The table holds calculated transverse speed of sound and elastic constant C44 of 9 crystals that contain arsenic. Method: r2SCAN. Program: the unnamed code. Unlike the other values, the mean atomic mass is fixed by the formula.

```
crystal,structure,transverse speed of sound (km/s),mean atomic mass (u),C44 (GPa)
GaIn5SbAs5,P3m1,2.22,95,22.9
SnAs,rock salt,2.32,97,25.9
Ga3BiAs2,I-4m2,2.43,95,43.9
GaInAs2,P-4m2,2.58,84,46.4
YSc2InAs4,I4/mmm,2.95,74,40.6
Ga3AlAs4,P-4m2,3.10,67,59.5
Al6Sb3As2P,P3m1,3.15,59,33.2
Nb2AsP,P-6m2,3.95,73,176.8
Mo2AsP,P-6m2,4.01,74,165.7
```

Where the mean atomic mass is higher, the transverse speed of sound is mostly lower. Mo2AsP and Ga3AlAs4 break the trend. The mean atomic mass is higher for Mo2AsP (74 u) than for Ga3AlAs4 (67 u). The transverse speed of sound is higher for Mo2AsP (4.01 km/s) than for Ga3AlAs4 (3.10 km/s). The transverse speed of sound is highest for Mo2AsP (4.01 km/s) and lowest for GaIn5SbAs5 (2.22 km/s). YSc2InAs4 and Nb2AsP have nearly the same mean atomic mass, 74 u and 73 u. Their transverse speed of sound differs clearly: 2.95 km/s against 3.95 km/s. Split the table by whether the crystals contain phosphorus. The 3 that do have a mean transverse speed of sound of 3.70 km/s. The others have a mean of 2.60 km/s.